**Results for crystals of space group P-6m2: mean nearest-neighbour distance, formation energy and minimum direct gap**

This table holds mean nearest-neighbour distance, formation energy and minimum direct gap of 9 crystals of space group P-6m2, all worked out by calculation in VASP with PBE.

| crystal | mean nearest-neighbour distance (Å) | formation energy (eV/atom) | minimum direct gap (eV) |
|---|---|---|---|
| K6AsP | 3.360 | -0.276 | 0.2 |
| Mg2TeS | 2.777 | -1.016 | 1.0 |
| Y2BeP2S | 2.395 | -1.045 | 1.4 |
| BeIn2P2S | 2.356 | -0.020 | 0.4 |
| Sc2BeP2S | 2.316 | -0.930 | 1.1 |
| LaYSc2O6 | 2.131 | -3.505 | 3.2 |
| MgHfIn2O6 | 2.053 | -2.176 | 0.4 |
| AlGaCu2O4 | 1.902 | -1.689 | 1.8 |
| GeSnO4 | 1.798 | -1.322 | 1.7 |

At the top of the range in mean nearest-neighbour distance stands K6AsP, with 3.360 Å. At the bottom stands GeSnO4, with 1.798 Å. The mean nearest-neighbour distance and the formation energy broadly rise together in this table. LaYSc2O6 goes against this. Its mean nearest-neighbour distance is larger than that of GeSnO4 (2.131 Å against 1.798 Å), yet its formation energy is lower (-3.505 eV/atom against -1.322 eV/atom).